Here we have 8 single layers that contain selenium, and for each one the energy above the bulk, density of states near the Fermi level and mean nearest-neighbour distance were calculated with rev-vdW-DF2, using VASP 6.6.1.

\begin{tabular}{lrrr}
\hline
crystal & energy above the bulk (J/m²) & DOS within 0.2 eV of the Fermi level (states/eV per atom) & mean nearest-neighbour distance (Å) \\
\hline
Zn3SiSe & 0.39 & 0.28 & 2.464 \\
TiSnSe2S2 & 0.30 & 0.21 & 2.511 \\
TiMnSe3 & 0.41 & 0.67 & 2.535 \\
Pt3Te2Se4 & 0.58 & 0.27 & 2.589 \\
ZrSnSe2S2 & 0.30 & 0.17 & 2.598 \\
HfSnSe2S2 & 0.30 & 0.20 & 2.615 \\
NbTeSe & 0.41 & 1.05 & 2.672 \\
FeBi2Se4 & 0.31 & 0.53 & 2.765 \\
\hline
\end{tabular}

NbTeSe comes out with the highest density of states near the Fermi level in the table, 1.05 states/eV per atom, while ZrSnSe2S2 has the lowest, 0.17 states/eV per atom. There is a tendency here: where the density of states near the Fermi level is higher, the energy above the bulk is usually higher too. Compare FeBi2Se4 with Pt3Te2Se4. The density of states near the Fermi level is higher for FeBi2Se4 (0.53 states/eV per atom against 0.27 states/eV per atom), but the energy above the bulk of FeBi2Se4 is lower (0.31 J/m² against 0.58 J/m²).